## A table of effective electron mass and band gap for crystals that contain scandium

Below are calculated values of the effective electron mass and band gap for 9 crystals that contain scandium, obtained with LDA in GPAW 26.7.0. We took structures that had already been relaxed with PBE.

```
crystal            electron mass (mₑ)  band gap (eV)
ScTaPb2S6 (Pmma)                  0.4            0.3
Sc3AlO6 (Cm)                      1.6            3.6
Sc2SiGeO7 (Cm)                    2.2            4.2
ScGaIn2O6 (R3)                    0.3            2.1
ScInN2 (R-3m)                     0.7            1.8
ScBiSeO2 (Cmcm)                   0.5            0.8
LaScAs2O8 (I-4m2)                 0.5            3.2
ScCuS2 (I-42d)                    1.0            1.1
CsScWMoO8 (P3m1)                  1.2            3.7
```

There is a general tendency for the effective electron mass to be larger where the band gap is larger. A counterexample is ScGaIn2O6, whose band gap (2.1 eV) is larger than that of ScBiSeO2 (0.8 eV) but whose effective electron mass (0.3 mₑ) is smaller than the value for ScBiSeO2 (0.5 mₑ).

Of all the crystals listed, Sc2SiGeO7 has the largest band gap (4.2 eV) and ScTaPb2S6 the smallest (0.3 eV). Averaged over the 6 crystals that contain oxygen, the band gap is 2.9 eV, whereas the remaining crystals average 1.1 eV.